Sheets that contain tellurium and their minimum direct gap and mean nearest-neighbour distance

Below you'll find 9 sheets that contain tellurium with their minimum direct gap and mean nearest-neighbour distance. These are calculated values. The method was PBEsol, run in VASP 6.6.1.

```json
[
  {"crystal": "YTeI", "minimum direct gap (eV)": 2.3, "mean nearest-neighbour distance (Å)": 3.02},
  {"crystal": "GeSnSb4Te4Se4", "minimum direct gap (eV)": 0.2, "mean nearest-neighbour distance (Å)": 2.85},
  {"crystal": "GaIn2Bi3Te3Se6", "minimum direct gap (eV)": 0.9, "mean nearest-neighbour distance (Å)": 2.80},
  {"crystal": "GaIn2Sb3Te3Se6", "minimum direct gap (eV)": 0.7, "mean nearest-neighbour distance (Å)": 2.78},
  {"crystal": "Sn2Te3Se", "minimum direct gap (eV)": 0.6, "mean nearest-neighbour distance (Å)": 2.76},
  {"crystal": "PbPTe3", "minimum direct gap (eV)": 1.1, "mean nearest-neighbour distance (Å)": 2.58},
  {"crystal": "PtTeSe", "minimum direct gap (eV)": 1.2, "mean nearest-neighbour distance (Å)": 2.58},
  {"crystal": "Hf4P2TeSe3Cl2", "minimum direct gap (eV)": 0.2, "mean nearest-neighbour distance (Å)": 2.57},
  {"crystal": "Zn4TeSe3", "minimum direct gap (eV)": 1.6, "mean nearest-neighbour distance (Å)": 2.52}
]
```

Knowing the mean nearest-neighbour distance of a crystal here tells you little about its minimum direct gap. PtTeSe and Hf4P2TeSe3Cl2 have nearly the same mean nearest-neighbour distance, 2.58 Å and 2.57 Å. Their minimum direct gap differs clearly, 1.2 eV against 0.2 eV. YTeI comes out with the largest mean nearest-neighbour distance, 3.02 Å. At the other end is Zn4TeSe3, with 2.52 Å.